## Results for films with (10-10) faces: surface energy relative to the bulk and H2 and ionisation energy

Below are the surface energy relative to the bulk and H2 and ionisation energy for 7 films with (10-10) faces. I obtained every value from PBEsol calculations run in VASP 6.6.1.

| crystal | crystal structure | film | surface energy against bulk and H2 (J/m²) | ionisation energy (eV) |
|---|---|---|---|---|
| SiC(10-10) | wurtzite | 13.3 Å, H-capped | 0.01 | 4.9 |
| Ge3Sn(10-10) | P-3m1 | 10.8 Å, H-capped | 0.30 | 4.3 |
| SiGe3(10-10) | P6_3mc | 10.3 Å, H-capped | 0.27 | 4.4 |
| SiSn(10-10) | P-3m1 | 3.7 Å, H-capped | 0.25 | 4.9 |
| SiGe(10-10) | wurtzite | 6.8 Å, H-capped | 0.22 | 4.5 |
| C(10-10) | P6_3/mmc | 4.3 Å, H-capped | -0.65 | 3.6 |
| Sn(10-10) | P6_3/mmc | 4.0 Å, H-capped | 0.38 | 4.8 |

The values of surface energy relative to the bulk and H2 do not follow the ionisation energy in any obvious way. Averaged over the 4 crystals that contain silicon, the ionisation energy is 4.7 eV. For the rest it is 4.2 eV.